For this report, 14 crystals that contain cobalt were studied. Their net spin moment per atom, Fermi velocity and degree of spin polarisation near the Fermi level, as calculated with WC in GPAW 26.7.0, are shown in the table. For the relaxation of the crystal structures, PBE was used, a different method from the one behind these values.

```
crystal   structure  net moment per atom (μB)  mean Fermi velocity (×10⁵ m/s)  degree of spin polarisation (%)
Mn2CoNi      P4/mmm                      2.18                           2.529                            43.26
Fe2CoNi      P4/mmm                      1.98                           2.341                            74.33
FeCo        WC type                      1.98                           2.200                            51.03
FeCo2Pd        P4mm                      1.63                           3.321                            61.36
FeCo2Ni        P4mm                      1.62                           3.306                            57.07
CoPt      CsCl type                      1.15                           2.420                            85.35
CoPt         P4/mmm                      1.13                           3.759                            64.18
MnCo2Ni        P4mm                      1.10                           2.012                             5.65
Co2NiAg        P4mm                      0.97                           2.851                            65.94
CoAg        WC type                      0.87                           3.130                            72.04
TiFeCoPt       P4mm                      0.84                           2.105                            67.49
TiFeCoCu       P4mm                      0.68                           2.070                            45.14
AlCoAg2     Heusler                      0.33                           2.676                            68.19
AlCoAgPt       P4mm                      0.30                           2.694                            55.91
```

- Knowing the degree of spin polarisation near the Fermi level of a crystal here does not say much about its net spin moment per atom.
- Looking at the net spin moment per atom, the two ends of the range are Mn2CoNi with 2.18 μB and AlCoAgPt with 0.30 μB.
- For the crystals that contain silver, 4 in total, the mean net spin moment per atom is 0.62 μB. For the rest it is 1.43 μB.